Crystals that contain sulfur: bulk modulus, longitudinal speed of sound, Poisson's ratio and volume per atom

This table records the bulk modulus, longitudinal speed of sound, Poisson's ratio and volume per atom obtained for 11 crystals that contain sulfur. All values were calculated with PBEsol in VASP.

```
crystal	bulk modulus (GPa)	longitudinal speed of sound (km/s)	Poisson's ratio	volume per atom (Å³)
WSO2 (P4/mmm)	180.7	7.08	0.28	16.97
Hf4Si3GeS4 (I-42m)	146.7	5.75	0.22	16.32
Zn3Si2GeC3S3 (P31m)	130.2	7.32	0.24	14.20
SnSO (P2_13)	108.3	4.77	0.42	15.66
CdSnS2 (R-3m)	72.3	4.41	0.33	21.79
CdS (wurtzite)	61.6	4.18	0.37	24.82
CdHgS2 (Cm)	60.6	3.64	0.38	25.16
Ba3CaS4 (Pm-3m)	49.2	4.63	0.26	29.80
TiSnS4 (Imma)	42.2	4.45	0.25	21.19
In4SeS3 (Pm)	33.1	3.29	0.25	23.74
Na4Mg2SeS3 (Fmm2)	26.6	4.57	0.30	25.30
```

Crystals with a higher bulk modulus mostly had a smaller volume per atom. Against this tendency, the volume per atom of CdS (24.82 Å³) was larger than that of TiSnS4 (21.19 Å³), even though its bulk modulus was higher (61.6 GPa against 42.2 GPa). The calculated volume per atom was largest for Ba3CaS4 (29.80 Å³) and smallest for Zn3Si2GeC3S3 (14.20 Å³).